Shear modulus and transverse speed of sound for a set of crystals of space group P3m1

The table lists the shear modulus and transverse speed of sound of 15 crystals of space group P3m1, as calculated with PET-OMAD-S in UPET. Unlike the other columns, the mean atomic mass is derived directly from the formula rather than calculated. Whether each of these crystals can actually be made is not established by such calculations. Some of them are known only on paper.

| crystal | shear modulus (GPa) | mean atomic mass (u) | transverse speed of sound (km/s) |
|---|---|---|---|
| Cd2HgTe2Se | 13.91 | 127 | 1.46 |
| Cd3Te2Se | 14.18 | 112 | 1.57 |
| PdPtSbAs | 17.82 | 125 | 1.28 |
| Ga3In2AuAs6 | 19.24 | 90 | 1.78 |
| Zn3Cd3TeS5 | 19.38 | 68 | 2.00 |
| InCuAu2 | 22.12 | 143 | 1.26 |
| Zn2CdSe3 | 22.40 | 80 | 2.02 |
| Ga3BiSbP | 24.26 | 95 | 2.02 |
| Zn4Te2SeS | 25.32 | 78 | 2.17 |
| Zn3CdSeS3 | 26.66 | 60 | 2.38 |
| AlGa2Sb3 | 27.26 | 89 | 2.31 |
| YSc2In3N6 | 99.85 | 51 | 3.83 |
| Hf5NbAl2C4 | 108.32 | 91 | 3.25 |
| SiSnC2 | 108.33 | 43 | 4.47 |
| ZrNbCN | 144.42 | 53 | 4.34 |

A higher shear modulus is in general accompanied by a higher transverse speed of sound. One departure is seen for InCuAu2, whose shear modulus of 22.12 GPa is higher than the 14.18 GPa of Cd3Te2Se, while its transverse speed of sound of 1.26 km/s is lower than the 1.57 km/s of Cd3Te2Se.